# Crystals that contain indium compared by effective electron mass, effective hole mass and band gap

Listed below are 7 crystals that contain indium together with their effective electron mass, effective hole mass and band gap, as calculated in GPAW 26.7.0 at the LDA level. We take the structures as relaxed with PBE+D3(BJ), a separate method from the one behind the tabulated values. We include the mean atomic mass for comparison, but it is derived from the formula rather than from the calculations.

| crystal | structure | mean atomic mass (u) | electron mass (mₑ) | hole mass (mₑ) | band gap (eV) |
|---|---|---|---|---|---|
| Ga5InTe6 | Cm | 102.42 | 0.1 | 0.22 | 0.59 |
| GaInS2 | R3m | 62.17 | 0.1 | 0.25 | 0.72 |
| In2SeS | C2/m | 85.17 | 0.2 | 0.25 | 0.40 |
| In2SeS | P-1 | 85.17 | 0.2 | 0.30 | 0.57 |
| In2SbI | P6_3mc | 119.58 | 0.4 | 0.34 | 0.41 |
| Ga2In4Se3S3 | Cm | 77.65 | 0.2 | 0.35 | 1.00 |
| Al2Ga5InS8 | P3m1 | 48.37 | 0.6 | 0.48 | 1.14 |

As a general trend, a crystal with a larger band gap tends to have a lower mean atomic mass. One case running against this is Ga5InTe6, whose band gap (0.59 eV) exceeds that of In2SeS (C2/m) (0.40 eV) while its mean atomic mass (102.42 u) is higher than that of In2SeS (C2/m) (85.17 u).

Band gaps from LDA should be read as usually somewhat smaller than measured values.